Calculated maximum lasting d-shell moment, Sommerfeld coefficient and maximum instantaneous d-shell moment of crystals that contain selenium

This table brings together the maximum lasting d-shell moment, Sommerfeld coefficient and maximum instantaneous d-shell moment of 11 crystals that contain selenium. The numbers come from calculations with PBEsol+DMFT in w2dynamics. The geometries used here come from an earlier relaxation with r2SCAN. The DMFT results are for the paramagnetic state at 600 K.

| crystal | max. lasting moment of a d shell (μB) | Sommerfeld coefficient γ (mJ/(K²·mol of atoms)) | max. instantaneous moment of a d shell (μB) |
|---|---|---|---|
| Pd3Se2 (R32) | 0.03 | 1.0 | 0.8 |
| PdTeSe (P3m1) | 0.03 | 1.0 | 0.9 |
| BaTiSe3 (cubic perovskite) | 0.05 | 0.7 | 1.5 |
| TiSe2 (I4_1/amd) | 0.07 | 0.5 | 1.5 |
| PdPt3Se8 (R-3) | 0.07 | 1.2 | 0.9 |
| NiTeSe (P3m1) | 0.07 | 1.1 | 1.0 |
| NbSe (WC type) | 0.15 | 2.1 | 1.8 |
| Ti5Se2S2 (C2/m) | 0.23 | 2.3 | 1.6 |
| Ti5Se4 (I4/m) | 0.24 | 2.5 | 1.7 |
| VGaSe2 (R-3m) | 0.54 | 1.8 | 2.0 |
| Zr2V2SeS7 (Cm) | 0.97 | 5.3 | 1.9 |

Crystals with a larger maximum instantaneous d-shell moment mostly have a larger maximum lasting d-shell moment as well, though the trend is not strict. Compare BaTiSe3 with PdPt3Se8: the maximum instantaneous d-shell moment is larger for BaTiSe3 (1.5 μB against 0.9 μB), while the maximum lasting d-shell moment is smaller (0.05 μB against 0.07 μB).